The table below lists the outward shift of the neighbours and maximum shift of a host atom of 13 point defects in crystals that contain sulfur, all calculated with r2SCAN in the unnamed plane-wave code.

```
crystal        crystal structure                                                     defect  mean outward shift of neighbours (Å)  max. shift of a host atom (Å)
CrCuS2                       R3m                         S-on-Cu antisite, cell of 28 atoms                                  0.15                           0.34
TaNbW2S8                       –                         W vacancy, sheet, cell of 35 atoms                                  0.13                           0.23
FeS2                        Pnnm                               Fe vacancy, cell of 23 atoms                                  0.06                           0.09
Re3SnTe4S4                   R3m                 S vacancy (next to 2 Re), cell of 23 atoms                                  0.06                           1.10
ZrHf3Si4Se2S2               I4mm  Hf vacancy (next to 4 S, 1 Se and 4 Si), cell of 47 atoms                                  0.03                           0.08
LuHS                      P4/nmm                                H vacancy, cell of 23 atoms                                  0.01                           0.07
BaMo6S8                      R-3                               Mo vacancy, cell of 29 atoms                                 -0.01                           0.15
W4SeS7                         –           S vacancy (site 1 of 3), sheet, cell of 35 atoms                                 -0.03                           0.10
Zn3Cd2Se4S                   R3m                 Zn vacancy (site 1 of 3), cell of 29 atoms                                 -0.07                           0.27
Cd6Se5S                       R3           S-on-Se antisite (site 2 of 3), cell of 24 atoms                                 -0.08                           0.09
Zn2Cd2SeS3                   R3m                 Cd vacancy (site 1 of 2), cell of 31 atoms                                 -0.10                           0.14
Ga3In2P3S3                  Pmm2                 Ga vacancy (next to 4 P), cell of 32 atoms                                 -0.21                           0.32
Hg5Te2S3                     R3m                 Hg vacancy (site 5 of 5), cell of 29 atoms                                 -0.39                           0.43
```

At 0.15 Å, the outward shift of the neighbours of the S-on-Cu antisite in CrCuS2 is largest among these crystals, and at -0.39 Å, that of the Hg vacancy in Hg5Te2S3 is smallest. Within this set, the outward shift of the neighbours of a crystal gives little indication of its maximum shift of a host atom.